### Mean nearest-neighbour distance and shear modulus in crystals of four elements, computed values

Below are mean nearest-neighbour distance and shear modulus for 8 crystals of four elements. All numbers come from r2SCAN calculations run in the unnamed plane-wave code.

```
crystal,mean nearest-neighbour distance (Å),shear modulus (GPa)
Li2Ag2SO (Immm),2.0787,8
NaLi2TlTe3 (P4/mmm),2.9745,10
Cs2GePbI6 (Fm-3m),3.2616,10
Th2BrN2Cl (P4mm),2.6606,39
Zr2Mo2CN (I-4m2),2.0873,73
MnAlNiRh (Pmmm),2.5388,86
Hf3TaSiC (Aem2),2.5245,124
Ta2WCN2 (P3m1),2.1979,259
```

For these entries, mean nearest-neighbour distance and shear modulus appear unrelated. Between Li2Ag2SO (2.0787 Å) and Cs2GePbI6 (3.2616 Å) lies the whole spread of mean nearest-neighbour distance in this table.